## Mean nearest-neighbour distance and density, crystals of space group Pm

Mean nearest-neighbour distance and density of 6 crystals of space group Pm, from RPBE calculations in SIESTA 5.4.2. The mean atomic mass is not a calculated result. It follows from the formula.

| crystal | mean atomic mass (u) | mean nearest-neighbour distance (Å) | density (g/cm³) |
|---|---|---|---|
| Ni4Si3Ge | 48.96 | 2.330 | 6.32 |
| NiPtSi2 | 77.49 | 2.377 | 9.10 |
| ZrV3Si4 | 44.55 | 2.485 | 5.02 |
| PdPtSi2 | 89.42 | 2.470 | 9.56 |
| PtIrSi | 138.46 | 2.417 | 15.42 |
| Al3Ga3Ni2Pt2 | 79.77 | 2.511 | 8.39 |

No clear link between mean nearest-neighbour distance and density appears here.